### Table of elastic constant C12, c-axis lattice thermal conductivity at 300 K and Poisson's ratio for crystals of space group P3m1 that contain phosphorus

Below are the elastic constant C12, c-axis lattice thermal conductivity at 300 K and Poisson's ratio of 11 crystals of space group P3m1 that contain phosphorus, all calculated with PBEsol using VASP.

| crystal | C12 (GPa) | c-axis lattice thermal conductivity at 300 K (W/(m K)) | Poisson's ratio |
|---|---|---|---|
| GaBPN | 79.4 | 92.19 | 0.2101 |
| Al2AsP | 55.6 | 35.45 | 0.2796 |
| Al2BSbP2 | 50.1 | 33.97 | 0.2517 |
| Al3AsP2 | 53.0 | 33.40 | 0.2735 |
| Ga3AsP2 | 46.9 | 31.82 | 0.2414 |
| GaIn2P3 | 44.9 | 31.36 | 0.2793 |
| Al2GaAs2P | 48.1 | 21.81 | 0.2628 |
| Al2InP3 | 51.9 | 17.43 | 0.2820 |
| Al2GaSbP2 | 45.9 | 12.81 | 0.2670 |
| Al6SbAs3P2 | 49.6 | 11.87 | 0.2784 |
| In6SbAs3P2 | 42.1 | 6.73 | 0.3031 |

The elastic constant C12 is highest for GaBPN (79.4 GPa) and lowest for In6SbAs3P2 (42.1 GPa). The elastic constant C12 and the c-axis lattice thermal conductivity at 300 K tend to move together in this set: crystals with a higher elastic constant C12 usually have a higher c-axis lattice thermal conductivity at 300 K. Against this trend, Al6SbAs3P2 has a c-axis lattice thermal conductivity at 300 K of 11.87 W/(m K), which is lower than the 31.36 W/(m K) of GaIn2P3, although its elastic constant C12 of 49.6 GPa is higher than the 44.9 GPa of GaIn2P3.